Take 9 crystals of four elements. Their volume per atom, minimum optical phonon frequency and density, as listed below, were obtained from PET-MAD-S 1.6 calculations in UPET. The mean atomic mass needs no calculation of this kind. You can read it off the formula.

| crystal | volume per atom (Å³) | min. optical phonon at Γ (cm⁻¹) | density (g/cm³) | mean atomic mass (u) |
|---|---|---|---|---|
| Pb5Te3SeS (I4mm) | 32.48 | −91 | 7.822 | 153.0 |
| CdHg2SnSe4 (Pmmm) | 24.34 | −49 | 8.085 | 118.5 |
| ZnHgTeS (R3m) | 27.19 | 33 | 6.499 | 106.4 |
| W2MoSi5Ge (I4mm) | 13.59 | 110 | 9.185 | 75.2 |
| Al5InSb4As2 (P3m1) | 28.20 | 32 | 4.350 | 73.9 |
| ZrNbSiGe (Pmm2) | 17.54 | 30 | 6.740 | 71.2 |
| Al2Ga2SbAs3 (R3m) | 24.32 | 49 | 4.608 | 67.5 |
| VWCO (R3m) | 10.19 | 159 | 10.702 | 65.7 |
| Al3B2AsP4 (R3m) | 17.39 | 69 | 2.878 | 30.1 |

Put the volume per atom next to the minimum optical phonon frequency. Where the volume per atom is larger, the minimum optical phonon frequency is mostly lower. ZnHgTeS and ZrNbSiGe break the pattern. The volume per atom of ZnHgTeS is larger: 27.19 Å³ against 17.54 Å³. But its minimum optical phonon frequency is higher: 33 cm⁻¹ against 30 cm⁻¹. VWCO has the highest minimum optical phonon frequency here, 159 cm⁻¹. Pb5Te3SeS has the lowest, −91 cm⁻¹. If you see a negative phonon frequency below, read it as imaginary. Imaginary frequencies mean the structure is not stable. It would not stay in this form.